Here we turn to 9 crystals that contain tin. Their elastic constant C12, Young's modulus and volume per atom, as listed in the table, come from calculations with LDA performed in VASP.

```
crystal                    C12 (GPa)  Young's modulus (GPa)  volume per atom (Å³)
TiSnS4 (I-4)                    11.6                     32                23.575
Sn4SeS7 (R3m)                   24.6                     69                22.858
RbKSn2O3 (R-3m)                 26.2                     60                20.814
Ag3Sn (Cu3Au type)             101.8                     79                17.564
Sn3N4 (P6_3/m)                 114.2                     88                16.224
Ni2AuSn (Heusler)              184.9                     93                13.877
BaSnO3 (cubic perovskite)       92.8                    256                13.677
Sr2ZrSnO6 (Fm-3m)               89.1                    244                13.417
GeSnO3 (cubic perovskite)      105.0                    209                12.674
```

No crystal in the table exceeds BaSnO3 in Young's modulus (256 GPa), and none falls below TiSnS4 (32 GPa). Broadly speaking, volume per atom and Young's modulus move in opposite directions: the crystals whose volume per atom is larger mostly show a lower Young's modulus. Counter to this trend, the volume per atom of BaSnO3 (13.677 Å³) is larger than that of GeSnO3 (12.674 Å³), and yet the Young's modulus of BaSnO3 (256 GPa) is higher than that of GeSnO3 (209 GPa). Similar as they are in volume per atom (13.877 Å³ for Ni2AuSn, 13.677 Å³ for BaSnO3), these two crystals are far apart in Young's modulus (93 GPa and 256 GPa).